Films with (10-11) faces and their mean nearest-neighbour distance and work function

This page gathers mean nearest-neighbour distance and work function for 7 films with (10-11) faces. None of these numbers are measured. They come from PBE calculations run in GPAW.

| crystal | crystal structure | film | mean nearest-neighbour distance (Å) | work function (eV) |
|---|---|---|---|---|
| LaGa2(10-11) | P6/mmm | 5.7 Å | 2.8044 | 2.6 |
| In(10-11) | R-3m | 11.5 Å | 3.2504 | 3.8 |
| SrAg4As2(10-11) | R-3m | 7.9 Å | 2.6993 | 3.8 |
| Zn(10-11) | hcp | 8.3 Å | 2.6222 | 4.2 |
| Bi(10-11) | R-3m | 18.9 Å | 3.1007 | 4.3 |
| Cu(10-11) | hcp | 3.9 Å | 2.5163 | 4.7 |
| B6P(10-11) | R-3m | 9.5 Å | 1.7560 | 5.8 |

Among these crystals, B6P(10-11) has the largest work function (5.8 eV) and LaGa2(10-11) the smallest (2.6 eV). Crystals with a larger mean nearest-neighbour distance tend to have a smaller work function, though not in every case. Not every pair follows this. For Bi(10-11) the mean nearest-neighbour distance is 3.1007 Å and the work function is 4.3 eV. For SrAg4As2(10-11) they are 2.6993 Å and 3.8 eV. So the larger mean nearest-neighbour distance here comes with the larger work function.